Table of Poisson's ratio and elastic constant C44 for crystals that contain niobium

The table below lists the Poisson's ratio and elastic constant C44 of 9 crystals that contain niobium, all calculated with PBEsol in VASP 6.6.1.

```
crystal,structure,Poisson's ratio,C44 (GPa)
NbNO5,P4/nmm,0.29,47
Ta2Nb3,R-3m,0.37,60
Nb5WMo4,P4/mmm,0.34,67
KBaNbPbO6,F-43m,0.26,71
Li2TaNbO6,R-3,0.23,111
TiNbCo6,P-6m2,0.29,111
Nb3AlCu2,P4/mmm,0.32,116
NbWSi4,P4/mmm,0.18,208
TaNbC2,R-3m,0.22,266
```

The Poisson's ratio ranges from 0.18 for NbWSi4 to 0.37 for Ta2Nb3. The elastic constant C44 and the Poisson's ratio tend to move in opposite directions: most crystals with a higher elastic constant C44 have a lower Poisson's ratio. The comparison of Nb3AlCu2 with KBaNbPbO6 runs against this pattern. Although Nb3AlCu2 has a higher elastic constant C44 (116 GPa versus 71 GPa), its Poisson's ratio of 0.32 is higher than that of KBaNbPbO6 (0.26). The same kind of departure appears when Nb5WMo4 is compared with NbNO5. At 67 GPa, the elastic constant C44 of Nb5WMo4 is higher than that of NbNO5, which is 47 GPa, but the Poisson's ratio of Nb5WMo4, at 0.34, is higher than the value of 0.29 for NbNO5.